Density of states near the Fermi level and defect formation energy of lithium interstitials

We report here the density of states near the Fermi level and defect formation energy of 8 lithium interstitials, each calculated with PBE in VASP.

```
crystal  crystal structure                             defect  DOS within 0.4 eV of the Fermi level (states/eV per atom)  defect formation energy (eV)
Ta2AsP                Imm2  Li interstitial, cell of 37 atoms                                                       0.21                          1.12
Li                     bcc  Li interstitial, cell of 55 atoms                                                       0.48                          0.56
TaSiC2                 R3m  Li interstitial, cell of 29 atoms                                                       0.30                          0.13
Sn                 diamond  Li interstitial, cell of 33 atoms                                                       0.14                         −0.32
Ga4C                  R-3m  Li interstitial, cell of 31 atoms                                                       0.24                         −1.01
Al3PN2                P3m1  Li interstitial, cell of 25 atoms                                                       0.13                          0.51
Sc2CO                P-6m2  Li interstitial, cell of 33 atoms                                                       0.11                          0.52
GeSn           zinc blende  Li interstitial, cell of 33 atoms                                                       0.13                         −0.23
```

The Li interstitial in Ta2AsP shows the highest defect formation energy in the set, 1.12 eV, and the Li interstitial in Ga4C the lowest, −1.01 eV. The density of states near the Fermi level and the defect formation energy do not appear to be related in any systematic way here.